**Effective electron mass and band gap computed for crystals of three elements**

Listed below are effective electron mass and band gap for 12 crystals of three elements. None of the values is measured, since all come from PBEsol calculations in Elk. The atomic positions and cell shapes had been optimised with LDA in advance.

```
crystal                    electron mass (mₑ)  band gap (eV)
NaICl2 (R-3m)                           0.769            2.0
K2BrCl (R-3m)                           0.388            4.7
LiICl2 (R-3m)                           1.280            1.4
NaLiO (P6_3/mmc)                        0.423            3.4
MgPbSe2 (R3m)                           0.465            1.0
GaInO3 (P6_3/mmc)                       0.203            1.7
CsLiO (P6_3/mmc)                        0.458            1.7
MgZnSe2 (R3m)                           0.131            1.7
LaAlO3 (cubic perovskite)               0.520            3.5
NaBrF (I4/mmm)                          0.634            0.7
ScInN2 (R-3m)                           0.698            1.8
Al2SbAs (R3m)                           0.105            0.5
```

The band gap and the effective electron mass do not appear to be related in any clear way in these data. The effective electron mass ranges from 0.105 mₑ for Al2SbAs to 1.280 mₑ for LiICl2.